Films that contain zirconium: minimum direct gap, electron affinity, surface energy and ionisation energy

Listed below are 11 films that contain zirconium with their minimum direct gap, electron affinity, surface energy and ionisation energy, as obtained from PBE calculations in the unnamed plane-wave code.

| crystal | crystal structure | film | minimum direct gap (eV) | electron affinity (eV) | surface energy (J/m²) | ionisation energy (eV) |
|---|---|---|---|---|---|---|
| Sr2ZrHfO6(100) | I4/m | 11.6 Å | 3.87 | 2.07 | 1.1 | 5.927 |
| ZrCdSeC(11-20) | P3m1 | 4.0 Å | 1.18 | 2.98 | 0.5 | 4.153 |
| SrZrTiPbO6(100) | I-4 | 11.4 Å | 2.59 | 3.28 | 0.9 | 5.852 |
| ZrO2(010) | Pca2_1 | 15.3 Å | 3.37 | 3.70 | 1.6 | 6.999 |
| ZrHfO4(100) | P2_1 | 5.1 Å | 3.52 | 3.87 | 1.4 | 7.319 |
| ZrTiN2O(010) | Cc | 10.8 Å | 1.63 | 4.11 | 1.3 | 5.681 |
| Zr3HfO8(001) | Immm | 10.4 Å | 2.77 | 4.21 | 1.0 | 6.854 |
| ZrGeTe4(110) | Cmc2_1 | 7.7 Å | 0.43 | 4.31 | 0.5 | 4.721 |
| ZrSO(100) | P4/nmm | 19.9 Å | 1.09 | 4.76 | 0.7 | 5.854 |
| ZrTi3O8(010) | Cmmm | 10.0 Å | 1.55 | 5.53 | 0.7 | 7.079 |
| ZrGeO4(010) | Cmmm | 13.5 Å | 1.26 | 6.07 | 0.9 | 7.330 |

Crystals with a higher surface energy tend to have a larger minimum direct gap as well. Against this tendency, the minimum direct gap of ZrO2(010) (3.37 eV) is smaller than that of Sr2ZrHfO6(100) (3.87 eV), even though the surface energy of ZrO2(010) (1.6 J/m²) is higher than that of Sr2ZrHfO6(100) (1.1 J/m²).